This table lists the density, mean nearest-neighbour distance and band gap of 8 crystals that contain scandium. We calculate all values with PBEsol in VASP 6.6.1.

| crystal | structure | density (g/cm³) | mean nearest-neighbour distance (Å) | band gap (eV) |
|---|---|---|---|---|
| ScAuO3 | C2/c | 7.590 | 2.01 | 1.00 |
| CaLuScTe2Se2 | P2/m | 5.654 | 2.78 | 0.44 |
| Sc4Te3Se3 | C2 | 5.253 | 2.72 | 0.66 |
| ScAlAs2 | P4/mmm | 4.768 | 2.66 | 0.00 |
| ScAl4Ga2InO12 | Pm | 4.744 | 1.87 | 2.90 |
| Li2ScInO4 | P-3m1 | 3.813 | 1.87 | 2.36 |
| YScAl2P4 | R-3m | 3.605 | 2.57 | 0.00 |
| K2ScAuCl6 | Fm-3m | 3.318 | 2.71 | 1.88 |

At 7.590 g/cm³, the density of ScAuO3 is the highest in the table. K2ScAuCl6 sits at the other end with 3.318 g/cm³. The density and the mean nearest-neighbour distance show no clear relation in this table. ScAlAs2 and ScAl4Ga2InO12 match closely in density (4.768 g/cm³ against 4.744 g/cm³) and still differ clearly in mean nearest-neighbour distance (2.66 Å against 1.87 Å).